## Crystals of space group P-42m that contain sulfur, calculated elastic constant C11, elastic constant C13 and lattice parameter a

We ran PET-OMat-S calculations in UPET 0.3.1 for 6 crystals of space group P-42m that contain sulfur and report their elastic constant C11, elastic constant C13 and lattice parameter a in the following table. Unlike the other columns, the mean atomic mass is simply worked out from the formula.

```
crystal       C11 (GPa)  C13 (GPa)  mean atomic mass (u)   a (Å)
Cu2AuAsS4         87.84      61.42                    66  5.4708
MgCdCu4Sn2S8      83.33      52.37                    55  5.5861
CaCdCu4Sn2S8      78.64      51.47                    56  5.7359
Zn2CdHgS4         77.81      49.63                    72  5.6646
Ga2FeS4           73.20      34.65                    46  5.2276
ZnIn2S4           59.99      32.39                    60  5.6335
```

Here the elastic constant C11 follows the order of the elastic constant C13 without a single exception. Averaged over the 3 crystals that contain copper, the elastic constant C13 is 55.09 GPa. For the rest it is 38.89 GPa. The elastic constant C13 ranges from 32.39 GPa for ZnIn2S4 to 61.42 GPa for Cu2AuAsS4.